**Density, maximum zone-centre phonon frequency without LO shift and isotopically pure lattice thermal conductivity at 300 K for a set of crystals of space group R3m**

Here we collect calculated values of the density, maximum zone-centre phonon frequency without LO shift and isotopically pure lattice thermal conductivity at 300 K for 11 crystals of space group R3m. Every value comes from r2SCAN calculations run in the unnamed code.

| crystal | density (g/cm³) | max. phonon at Γ, no LO shift (cm⁻¹) | lattice thermal conductivity at 300 K, single isotopes (W/(m K)) |
|---|---|---|---|
| Al3In2As2P3 | 3.91 | 448 | 24 |
| Si3Ge11 | 4.73 | 405 | 48 |
| In5As3P2 | 5.22 | 325 | 27 |
| AlGa4Sb5 | 5.24 | 325 | 32 |
| AlGa3InSb5 | 5.27 | 322 | 16 |
| Cd2TeS | 5.31 | 256 | 5 |
| Ga2In5As7 | 5.47 | 261 | 15 |
| YSc3InN5 | 5.53 | 638 | 11 |
| Ga4In3Sb7 | 5.54 | 215 | 12 |
| Al2GaIn2N5 | 5.57 | 809 | 64 |
| AlGa3InN5 | 5.83 | 787 | 75 |

The maximum zone-centre phonon frequency without LO shift ranges from 215 cm⁻¹ for Ga4In3Sb7 up to 809 cm⁻¹ for Al2GaIn2N5. The maximum zone-centre phonon frequency without LO shift and the isotopically pure lattice thermal conductivity at 300 K tend to rise together: a higher maximum zone-centre phonon frequency without LO shift mostly goes with a higher isotopically pure lattice thermal conductivity at 300 K. The trend does not hold for YSc3InN5 and In5As3P2. Although the maximum zone-centre phonon frequency without LO shift of YSc3InN5 is higher (638 cm⁻¹ against 325 cm⁻¹), its isotopically pure lattice thermal conductivity at 300 K of 11 W/(m K) is lower than the 27 W/(m K) of In5As3P2.